**Results: mean nearest-neighbour distances of crystals of space group Fmm2**

This page collects the mean nearest-neighbour distances of 15 crystals of space group Fmm2, as calculated with rev-vdW-DF2 in VASP. The column for mean atomic mass is derived from the formula alone and is not a calculated result.

```
crystal,mean atomic mass (u),mean nearest-neighbour distance (Å)
Cd3Sn5Se8,97.7,2.78
Pb8SeS7,122.6,2.72
Cd3Sn5S8,74.2,2.64
Zn8SeS7,51.7,2.44
GaP,50.3,2.26
BSb,66.3,2.15
InB2As3,60.2,2.06
AlB2As3,45.6,2.02
InB2P3,38.2,1.96
BAs,42.9,1.95
AlB2P3,23.6,1.92
In2B3N5,33.2,1.57
B2SbN3,30.9,1.56
ScB2N3,18.1,1.55
AlB2N3,15.1,1.50
```

In this set, AlB2N3 has the smallest mean nearest-neighbour distance, at 1.50 Å, and Cd3Sn5Se8 the largest mean nearest-neighbour distance, at 2.78 Å. On the whole, crystals with a higher mean atomic mass also have a larger mean nearest-neighbour distance, though the trend is not strict.

This does not hold for BSb and Zn8SeS7. The mean atomic mass of BSb is higher (66.3 u against 51.7 u), but its mean nearest-neighbour distance of 2.15 Å is smaller than the 2.44 Å of Zn8SeS7. The same happens with InB2As3 and GaP: InB2As3 has the higher mean atomic mass (60.2 u vs 50.3 u), while its mean nearest-neighbour distance (2.06 Å) is smaller than that of GaP (2.26 Å). Replacing one element by the one below it in its group gives the series AlB2N3 1.50 Å, AlB2P3 1.92 Å, AlB2As3 2.02 Å, and the mean nearest-neighbour distance rises each time.